**Computed net spin moment per atom, density of states near the Fermi level and Fermi velocity of crystals that contain iron**

For 8 crystals that contain iron, I calculated the net spin moment per atom, density of states near the Fermi level and Fermi velocity with vdW-DF in SIESTA 5.4.2, and the results are in the table below. Before these calculations, I relaxed the structures with PBEsol. The mean atomic mass in the table is not a calculated result. It follows directly from the formula.

| crystal | net moment per atom (μB) | mean atomic mass (u) | DOS within 0.2 eV of the Fermi level (states/eV per atom) | mean Fermi velocity (×10⁵ m/s) |
|---|---|---|---|---|
| FeCoNiPt (Pmmm) | 1.380 | 92.1 | 0.7 | 3.7 |
| FeCo (Cmmm) | 2.134 | 57.4 | 0.9 | 3.6 |
| FeNi3 (R-3m) | 1.074 | 58.0 | 1.2 | 2.8 |
| FeNi (P4/mmm) | 1.598 | 57.3 | 0.6 | 4.7 |
| Fe3Ni (Cu3Au type) | 1.723 | 56.6 | 1.3 | 2.6 |
| Fe3Pd (Cu3Au type) | 2.090 | 68.5 | 1.1 | 2.9 |
| Fe2PdPt (Pmmm) | 1.624 | 103.3 | 0.6 | 4.4 |
| CrFe2 (P-3m1) | 1.207 | 54.6 | 1.0 | 3.5 |

There is a tendency for a higher density of states near the Fermi level to come with a lower Fermi velocity.